## Point defects in crystals that contain silicon compared by change in volume per atom, density of states near the Fermi level and substitution energy

The table lists the change in volume per atom, density of states near the Fermi level and substitution energy of 10 point defects in crystals that contain silicon, all calculated with PBEsol in VASP.

```
crystal     crystal structure                                                                defect  change in volume (%)  DOS within 0.4 eV of the Fermi level (states/eV per atom)  substitution energy (eV)
Si4Ge2SnC3                R3m                                             B-doped, cell of 30 atoms                  -2.4                                                        0.1                     -0.86
Ga4SiPb                   R3m                                            Mg-doped, cell of 24 atoms                  -1.4                                                        0.4                     -0.29
HfTi2TaSi8                 Pm                                             V-doped, cell of 24 atoms                  -0.9                                                        0.4                      1.09
TiVSi2                   Cmmm                                            Mn-doped, cell of 32 atoms                  -0.5                                                        0.7                      0.35
WSi2                   I4/mmm                                            Re-doped, cell of 27 atoms                  -0.3                                                        0.1                      0.24
CaSi                     Cmcm                                            Ge-doped, cell of 32 atoms                   0.3                                                        0.4                     -0.22
CoCuSi4                  R-3m  Ge-doped, +4.5% biaxial strain in the (0001) plane, cell of 24 atoms                   0.4                                                        0.3                      0.36
TaSiAs                 P4/nmm                                            Ga-doped, cell of 24 atoms                   0.5                                                        0.2                      0.45
Co2NiRuSi8             P4/mmm                                            Cu-doped, cell of 24 atoms                   1.5                                                        0.3                      1.53
TiPt6Si2                  P-6                                            Sb-doped, cell of 27 atoms                   2.5                                                        0.3                      1.31
```

We find the largest change in volume per atom for Sb-doped TiPt6Si2, at 2.5 %, and the smallest change in volume per atom for B-doped Si4Ge2SnC3, at -2.4 %. Where the substitution energy is higher, the change in volume per atom tends to be larger too. The tendency fails for V-doped HfTi2TaSi8 against Ge-doped CaSi: the substitution energy of V-doped HfTi2TaSi8 is higher (1.09 eV versus -0.22 eV), and still its change in volume per atom is smaller (-0.9 % versus 0.3 %).

We treat the defects as neutral and take the pure elements as the source and sink of exchanged atoms.